# Computed shear modulus and volume per atom for crystals of two elements

The table we put together listed the shear modulus and volume per atom of 13 crystals of two elements, all calculated with CHGNet 0.3.0 in the chgnet package.

```
crystal     structure  shear modulus (GPa)  volume per atom (Å³)
CO2          P4_12_12                 96.6                 7.815
CrN         rock salt                 44.7                 8.994
Si3N4           I-43d                123.2                 9.751
AlN          wurtzite                 70.0                10.625
OsSi            P2_13                 22.9                13.520
WO3            P4/nmm                 80.3                14.470
InPt3      Cu3Au type                 19.6                16.617
Al2Au    antifluorite                  4.8                18.505
GaP              R-3m                 16.5                20.996
IrSn2        fluorite                  4.8                22.032
MgZr3      Cu3Au type                  7.7                22.560
ZnSe         wurtzite                 17.4                23.720
LaP         rock salt                 16.0                27.145
```

Looking down the volume per atom column, LaP came out on top with 27.145 Å³, while CO2 was at the other end with 7.815 Å³. There was a rough trend the other way round: a higher shear modulus tended to come with a smaller volume per atom. Take ZnSe and Al2Au. ZnSe had a higher shear modulus (17.4 GPa vs. 4.8 GPa) but a larger volume per atom (23.720 Å³ vs. 18.505 Å³), which went against the trend. The 3 crystals that contain nitrogen had a mean volume per atom of 9.790 Å³, compared with 18.738 Å³ for the others.